Formation energy and density of states near the Fermi level of crystals of space group Pm

The table below lists the formation energy and density of states near the Fermi level of 8 crystals of space group Pm, calculated with PBE in GPAW.

```
crystal,formation energy (eV/atom),DOS within 0.2 eV of the Fermi level (states/eV per atom)
CoPd2PtSi4,-0.563,0.269
InCu3Ag2Sn2,0.064,0.308
HfV3Si4,-0.452,0.775
Ni3IrSi3Ge,-0.486,0.276
HfTa3Si4,-0.496,0.500
CoNi2RuB4,-0.283,0.404
Pd3PtSi2Ge2,-0.501,0.300
HfNb3Si4,-0.622,0.527
```

For this set of crystals, the formation energy neither rises nor falls consistently with the density of states near the Fermi level. The 3 crystals that contain hafnium have a mean density of states near the Fermi level of 0.601 states/eV per atom, compared with 0.311 states/eV per atom for the others.